This page collects calculated work function and density of states near the Fermi level for 6 films with (010) faces. The calculations used vdW-DF-cx as implemented in SIESTA 5.4.2. Before these calculations, all structures had been relaxed with PBEsol.

```
crystal,crystal structure,film,work function (eV),DOS within 0.2 eV of the Fermi level (states/eV per atom)
Pd5PtGe3(010),Amm2,5.8 Å,4.577,0.307
PdPtSi2(010),P2_1/m,7.1 Å,4.800,0.357
TiPdSi2(010),P2_1/m,5.3 Å,4.398,0.623
Al4RuMo(010),Cmmm,16.9 Å,3.662,0.632
TaV2MoC4(010),C2/m,4.5 Å,4.248,0.682
FeNiB(010),Ima2,10.0 Å,3.718,0.788
```

At the two ends of the density of states near the Fermi level range are FeNiB(010), with 0.788 states/eV per atom, and Pd5PtGe3(010), with 0.307 states/eV per atom. Crystals with a larger work function mostly have a lower density of states near the Fermi level.

Compare PdPtSi2(010) and Pd5PtGe3(010): the work function of PdPtSi2(010) is larger (4.800 eV against 4.577 eV), while its density of states near the Fermi level of 0.357 states/eV per atom is higher than the 0.307 states/eV per atom of Pd5PtGe3(010). Crystals that contain palladium (3 of them) average 0.429 states/eV per atom in density of states near the Fermi level, compared with 0.701 states/eV per atom for the remaining entries.